# Crystals of space group P4/nmm that contain germanium, calculated lattice parameter a and density

Calculated values (SevenNet-l3i5, SevenNet 0.13.0) of the lattice parameter a and density are listed for 9 crystals of space group P4/nmm that contain germanium. No calculation is needed for the mean atomic mass, which follows from the formula.

| crystal | a (Å) | mean atomic mass (u) | density (g/cm³) |
|---|---|---|---|
| IrOsGe | 3.7995 | 152 | 16.38 |
| NiIrGe | 3.6118 | 108 | 13.28 |
| HfGeTe | 3.9000 | 126 | 9.69 |
| TiPdGe | 3.9183 | 76 | 7.65 |
| MnGaGe | 3.9357 | 66 | 7.14 |
| MnAlGe | 3.8878 | 52 | 5.73 |
| MgMnGe | 3.8769 | 51 | 5.14 |
| BaTiGe | 4.2240 | 86 | 4.60 |
| NaAlGe | 4.1803 | 41 | 3.14 |

The lattice parameter a tends to be smaller where the density is higher. An exception: the density of TiPdGe is higher than that of MgMnGe (7.65 g/cm³ against 5.14 g/cm³), but its lattice parameter a is larger (3.9183 Å against 3.8769 Å).